This table covers density and volume per atom for 10 crystals of three elements. The numbers come from calculations. They were run in VASP with PBEsol. The mean atomic mass is known from the formula alone. The calculations do not produce it.

| crystal | density (g/cm³) | volume per atom (Å³) | mean atomic mass (u) |
|---|---|---|---|
| Li5ReO6 (C2/m) | 5.127 | 8.554 | 26.4 |
| Sc3BN4 (P2_1/m) | 3.734 | 11.212 | 25.2 |
| VCoSi2 (Pmmm) | 6.016 | 11.459 | 41.5 |
| Ga6CuRu (P-6m2) | 7.737 | 15.639 | 72.9 |
| Mg5Co9Sb7 (P-6) | 7.232 | 16.448 | 71.6 |
| NbMnSn2 (P2_1) | 8.581 | 18.640 | 96.3 |
| Li2CdSb (Heusler) | 5.480 | 18.791 | 62.0 |
| TbInAu2 (Heusler) | 13.514 | 20.510 | 166.9 |
| AuAsTe2 (P3m1) | 7.165 | 30.538 | 131.8 |
| GePb3Te4 (R3m) | 7.707 | 32.443 | 150.6 |

There is a trend here. Where the volume per atom is larger, the mean atomic mass is mostly higher as well. An exception is Li2CdSb compared with Ga6CuRu. Its volume per atom is larger: 18.791 Å³ versus 15.639 Å³. Its mean atomic mass is lower: 62.0 u versus 72.9 u.